### Crystals that contain calcium: minimum optical phonon frequency and density

Calculations with MACE-MPA-0 in MACE 0.3.16 gave the minimum optical phonon frequency and density shown here. The table contains 15 crystals that contain calcium.

```
crystal,structure,min. optical phonon at Γ (cm⁻¹),density (g/cm³)
Ca2AgOsO6,Fm-3m,-266,5.567
CaZrGa2O6,R32,-245,5.482
Ca2AgIO6,Fm-3m,-230,4.886
CaMgCuO3,Imm2,-191,4.188
KCaHfNbO6,F-43m,-180,5.464
Ca2LaNbO6,Pmm2,-137,3.849
CaZr2PbO6,I-42m,-132,6.186
NaCa2Sb3O10,P4/mmm,-103,4.502
SrCaMoO4,I4mm,-91,4.800
CaZrPd6Si4,P6/mmm,-74,7.321
CaTiCd4Sb4,P2/m,14,6.273
Ba2CaAs2,Cmc2_1,50,4.200
CaTi2PbO6,Pmm2,77,5.284
SrCa2Cu3O6,Cmmm,91,5.003
SrCaO2,P-6m2,134,4.162
```

No clear link between the minimum optical phonon frequency and the density appears in these data. The highest minimum optical phonon frequency in the table belongs to SrCaO2, at 134 cm⁻¹. The lowest belongs to Ca2AgOsO6, at −266 cm⁻¹. Split the table by whether the crystals contain strontium. The 3 that do have a mean minimum optical phonon frequency of 45 cm⁻¹. The others average −118 cm⁻¹.

The phonon frequencies below follow the usual convention for imaginary modes. A negative value marks an imaginary frequency. It means the structure, in this form, is not stable. Whether all of these crystals can be produced is not settled by these calculations. Some are known only as computed structures.